The table below lists the work function, layer spacing and interlayer binding energy of 8 sheets that contain tellurium, calculated with PBE+D3(BJ) in GPAW.

```
crystal	form	work function (eV)	layer spacing (Å)	binding energy of the two layers (J/m²)
HfTe2	parallel, Te over Hf	4.7	6.846	0.4268
TiTe2	turned 180°, Te over a deeper Te	4.8	6.636	0.5492
Tl2GePbTe2	parallel, Te over Tl	5.0	12.275	0.3637
VTe2	turned 180°, Te over a deeper Te	4.5	6.636	0.5912
Ge2P2Te	parallel, P over Ge	5.0	10.474	0.5072
SnTe2	turned 180°, Te over Te	5.0	7.417	0.2259
In2Te3	parallel, Te over Te	5.3	10.800	0.2418
ZrTe2	parallel, Te over a deeper Te	4.9	6.588	0.5485
```

An inverse relation between work function and interlayer binding energy is apparent. Crystals whose work function is larger generally have a lower interlayer binding energy, though not in every case. One departure from the trend concerns ZrTe2 and HfTe2. With 4.9 eV against 4.7 eV, ZrTe2 has the larger work function, but its interlayer binding energy (0.5485 J/m²) is higher than that of HfTe2 (0.4268 J/m²). In2Te3 shows the largest work function in the set, 5.3 eV, while the smallest work function, 4.5 eV, is found for VTe2.